Crystals of space group Cm: band gaps

Calculations with CP2K at the LDA level have now been completed for 8 crystals of space group Cm, and the table gives their band gaps. As input, the calculations used structures previously relaxed with r2SCAN. Only the mean atomic mass does not come from the calculations, since it follows directly from the formula.

| crystal | mean atomic mass (u) | band gap (eV) |
|---|---|---|
| CaVAsO6 | 29.1 | 2.07 |
| Al3InN4 | 31.5 | 2.34 |
| GaAl3N4 | 25.8 | 3.58 |
| Si3GeC2 | 30.2 | 0.00 |
| SnGeSiC | 57.9 | 0.00 |
| Al5Cu3Ag2 | 54.1 | 0.00 |
| Si13Ge | 31.3 | 0.55 |
| Ga2In2Sb3As | 101.2 | 0.00 |

- Close in mean atomic mass, at 31.5 u and 31.3 u, Al3InN4 and Si13Ge still lie well apart in band gap, with 2.34 eV and 0.55 eV.
- Where the mean atomic mass is higher, the band gap is usually smaller.
- For Al3InN4 and Si3GeC2, things go the other way: Al3InN4 leads in mean atomic mass with 31.5 u against 30.2 u, but its band gap is larger, at 2.34 eV compared with 0.00 eV.
- Averaged over the 3 crystals that contain aluminium, the band gap is 1.97 eV, compared with 0.52 eV for all others.

Measured band gaps are usually larger than those calculated with LDA. Some of these crystals exist only on paper, and calculations like these do not tell whether all of them can be made.